### Calculated Debye temperature and minimum direct gap of crystals of two elements

Using GPAW 26.7.0, the Debye temperature and minimum direct gap were calculated at the PBE level for 15 crystals of two elements, and the values are summarised in the following table.

```
crystal	structure	elastic Debye temperature (K)	minimum direct gap (eV)
CsI	CsCl type	101.5	3.78
TlSe	I4/mcm	114.8	0.68
MgTe	P6_422	190.8	1.65
SrTe	rock salt	203.4	2.55
Na3Sb	P6_3/mmc	226.8	0.41
Ba2O3	I4_1md	250.9	3.28
SrSe	rock salt	259.2	2.83
ZnSe	zinc blende	269.0	1.16
HfO2	I4_1/amd	339.6	4.61
Ca2Si	antifluorite	375.4	0.57
Si3Sn	P-4m2	417.7	0.50
Li3As	P6_3/mmc	451.3	1.72
RuSi	P2_13	494.6	0.31
Si3N4	P6_3/m	926.2	4.45
BN	zinc blende	1890.5	8.79
```

The minimum direct gap gives no useful indication of the Debye temperature for the crystals listed here.